The mean nearest-neighbour distance and density of 16 crystals of two elements were computed at the SCAN level with VASP. The table below collects the results. Unlike the other columns, the mean atomic mass was obtained from the formula alone.

| crystal | mean atomic mass (u) | mean nearest-neighbour distance (Å) | density (g/cm³) |
|---|---|---|---|
| BP (wurtzite) | 20.89 | 1.953 | 3.00 |
| Si7Ge (R3) | 33.65 | 2.327 | 3.02 |
| Si7Sn (R3) | 39.41 | 2.366 | 3.34 |
| Al4Cu (I4/mmm) | 34.29 | 2.666 | 3.84 |
| SnBr2 (rutile) | 92.84 | 2.964 | 4.26 |
| SnS2 (rutile) | 60.94 | 2.512 | 4.33 |
| NiP2 (Pa-3) | 40.21 | 2.198 | 5.05 |
| AlNi (P2_13) | 42.84 | 2.399 | 6.02 |
| Cu2O (Pn-3m) | 47.70 | 1.836 | 6.23 |
| InAs (P4/mmm) | 94.87 | 2.838 | 6.80 |
| GePb (P-3m1) | 139.91 | 2.664 | 7.34 |
| Ru3Si2 (P-3m1) | 71.88 | 2.416 | 8.77 |
| Ag3Au (Fm-3m) | 130.15 | 2.810 | 12.66 |
| HfC (rock salt) | 95.25 | 2.307 | 12.88 |
| IrSi (CsCl type) | 110.15 | 2.555 | 14.25 |
| TaW4 (R-3m) | 183.26 | 2.720 | 19.25 |

TaW4 had the highest density in the table (19.25 g/cm³), and BP had the lowest density (3.00 g/cm³). Crystals with a higher density mostly had a higher mean atomic mass as well. AlNi and SnBr2 did not follow this tendency. AlNi had the higher density of the two (6.02 g/cm³ against 4.26 g/cm³), but its mean atomic mass of 42.84 u was lower than the 92.84 u of SnBr2. The lower density of SnBr2 compared with AlNi, despite its heavier atoms, came from its larger volume per atom: 36.18 Å³ against 11.82 Å³. The mean density was 3.98 g/cm³ for the 3 crystals that contain tin, and 8.39 g/cm³ for the rest.